## Table of longitudinal speed of sound, heat capacity at 300 K and Poisson's ratio for crystals of space group I4/mmm that contain oxygen

For 7 crystals of space group I4/mmm that contain oxygen, the longitudinal speed of sound, heat capacity at 300 K and Poisson's ratio were computed with PET-OMAD-S using UPET 0.3.1, and the results are given in the table.

```
crystal  longitudinal speed of sound (km/s)  isobaric heat capacity at 300 K (J/(K·mol of atoms))  Poisson's ratio
Cs2HgO2                                2.48                                                  23.6             0.32
Ba2HfO4                                5.09                                                  21.9             0.28
Rb2HgO2                                2.80                                                  23.5             0.30
Na2HgO2                                3.71                                                  22.5             0.24
K2HgO2                                 3.20                                                  23.3             0.29
Ba2SnO4                                5.10                                                  21.9             0.29
BaO2                                   4.71                                                  23.1             0.28
```

As a rule, though with some exceptions, the heat capacity at 300 K is lower for crystals whose longitudinal speed of sound is higher. Against this tendency, the heat capacity at 300 K of BaO2 is higher than that of Na2HgO2, 23.1 J/(K·mol of atoms) as opposed to 22.5 J/(K·mol of atoms), even though BaO2 has the higher longitudinal speed of sound of the two (4.71 km/s as opposed to 3.71 km/s). The highest longitudinal speed of sound belongs to Ba2SnO4 (5.10 km/s), the lowest to Cs2HgO2 (2.48 km/s). The 4 crystals that contain mercury have a mean longitudinal speed of sound of 3.05 km/s, compared with 4.97 km/s for the rest.